For this exercise, the substitution energy, change in volume per atom, distance to the site's neighbours and density of states near the Fermi level of 11 sulfur-doped crystals that contain nitrogen were calculated with PBEsol, using the unnamed code, and collected in the table below.

```
crystal   crystal structure                                                            defect  substitution energy (eV)  change in volume (%)  mean distance to neighbours (Å)  DOS within 0.4 eV of the Fermi level (states/eV per atom)
Ti4MoN5                C2/m                                         S-doped, cell of 30 atoms                     2.409                  3.87                             2.37                                                      0.417
Ti2N               I4_1/amd                                         S-doped, cell of 30 atoms                     2.517                  3.40                             2.23                                                      0.501
Ti4C3N                 R-3m                                         S-doped, cell of 32 atoms                     2.159                  3.38                             2.31                                                      0.231
Y4HfN5                 I4/m                                         S-doped, cell of 30 atoms                     0.775                  2.97                             2.57                                                      0.165
TiMoN                  Imma                                         S-doped, cell of 30 atoms                     2.239                  2.68                             2.28                                                      0.557
Hf5C2N3                R-3m                                         S-doped, cell of 30 atoms                     0.177                  2.46                             2.47                                                      0.254
Zr3InN2            P6_3/mmc                                         S-doped, cell of 36 atoms                     1.431                  2.10                             2.46                                                      0.439
Zr3C2N                P-31m                                         S-doped, cell of 36 atoms                    −1.227                  1.98                             2.49                                                      0.345
Nb4WCN4                P3m1                                         S-doped, cell of 40 atoms                    −0.315                  1.84                             2.33                                                      0.192
Zr2CN                  Pmmm  S-doped, +3% biaxial strain in the (100) plane, cell of 32 atoms                     1.041                  1.29                             2.50                                                      0.269
In8As5N3              I-4m2                                         S-doped, cell of 32 atoms                    −1.451                 −0.61                             2.58                                                      0.114
```

The substitution energy was highest for S-doped Ti2N and lowest for S-doped In8As5N3, with values of 2.517 eV and −1.451 eV. Crystals with a larger change in volume per atom mostly had a higher substitution energy as well, though the tendency was not strict. This did not hold for S-doped Y4HfN5 and S-doped Zr3InN2. Although the change in volume per atom was larger for S-doped Y4HfN5 (2.97 %) than for S-doped Zr3InN2 (2.10 %), the substitution energy of S-doped Y4HfN5 (0.775 eV) was lower than that of S-doped Zr3InN2 (1.431 eV). Taking only the 4 crystals that contain titanium, we obtained a mean substitution energy of 2.331 eV, compared with 0.062 eV for all others.

All defects were taken as neutral. Their energies referred to atoms exchanged with the pure elements.